Computed lattice parameter a, formation energy, band gap and density for a set of crystals of space group R3c

Calculations with vdW-DF-C09 in SIESTA supply the lattice parameter a, formation energy, band gap and density of the 10 crystals of space group R3c gathered in the following table.

```
crystal	a (Å)	formation energy (eV/atom)	band gap (eV)	density (g/cm³)
RuBiO3	5.77	-1.186	0.0	9.90
TaAgO3	5.51	-2.220	1.8	9.27
BiFeO3	5.57	-1.457	0.7	8.58
AlBiO3	5.38	-2.346	2.5	8.58
LuAlO3	5.24	-3.561	5.1	8.29
LaBiO3	6.25	-2.498	3.0	7.82
ScBiO3	5.73	-2.640	2.8	7.42
LiTaO3	5.16	-2.941	3.7	7.42
SrHgBr3	7.50	-1.653	0.0	5.18
SrHgCl3	7.21	-1.801	0.0	4.39
```

At the top of the range in lattice parameter a stands SrHgBr3 with 7.50 Å, while LiTaO3, with 5.16 Å, sits at the bottom. In general, a larger lattice parameter a goes with a smaller band gap, though not in every case. One exception is LaBiO3: its lattice parameter a is larger than that of TaAgO3 (6.25 Å against 5.51 Å), yet its band gap, 3.0 eV, is larger than that of TaAgO3, 1.8 eV. Similar in lattice parameter a (5.77 Å and 5.73 Å), the crystals RuBiO3 and ScBiO3 nonetheless differ markedly in band gap, at 0.0 eV and 2.8 eV.